We calculated the mean nearest-neighbour distance, ionisation energy and surface energy for 18 films with (110) faces, using PBE in Quantum ESPRESSO 7.5, and collected the results in the table that follows.

| crystal | crystal structure | film | mean nearest-neighbour distance (Å) | ionisation energy (eV) | surface energy (J/m²) |
|---|---|---|---|---|---|
| CsTlICl(110) | P4mm | 7.0 Å | 3.1490 | 5.0 | 0.1 |
| Sn4PbTe5(110) | I4/mmm | 6.4 Å | 2.9702 | 4.0 | 0.1 |
| HgTe(110) | zinc blende | 9.4 Å | 2.8092 | 5.0 | 0.1 |
| Rb2BrCl(110) | P4/mmm | 8.7 Å | 3.4612 | 5.3 | 0.2 |
| CsCl(110) | rock salt | 12.5 Å | 3.4387 | 5.4 | 0.2 |
| CdTe(110) | zinc blende | 11.7 Å | 2.8296 | 5.3 | 0.2 |
| ZnSe(110) | zinc blende | 10.1 Å | 2.4403 | 5.7 | 0.3 |
| InSb(110) | zinc blende | 9.4 Å | 2.8560 | 4.6 | 0.3 |
| InAs(110) | zinc blende | 6.6 Å | 2.6692 | 4.9 | 0.5 |
| TiSiO4(110) | I4_1md | 4.4 Å | 1.7460 | 8.0 | 0.5 |
| Y2Sc2InN5(110) | I4/mmm | 4.8 Å | 2.2066 | 3.3 | 0.9 |
| TaAlO4(110) | I4_1md | 4.6 Å | 1.8489 | 8.0 | 0.9 |
| ScAlN2(110) | P4/mmm | 8.7 Å | 2.0793 | 3.7 | 1.0 |
| CaO(110) | rock salt | 5.1 Å | 2.3426 | 3.3 | 1.6 |
| SiO2(110) | C222_1 | 13.2 Å | 1.5930 | 6.5 | 1.7 |
| MgO(110) | rock salt | 13.5 Å | 2.0765 | 4.7 | 2.1 |
| ScN(110) | rock salt | 16.0 Å | 2.1654 | 3.3 | 2.7 |
| BN(110) | zinc blende | 5.1 Å | 1.4854 | 6.5 | 2.7 |

Knowing the mean nearest-neighbour distance of a crystal here doesn't tell you much about its ionisation energy, since the two aren't related in any obvious way. Of the crystals here, 3 contain scandium. Their mean ionisation energy is 3.4 eV, against 5.5 eV for the others.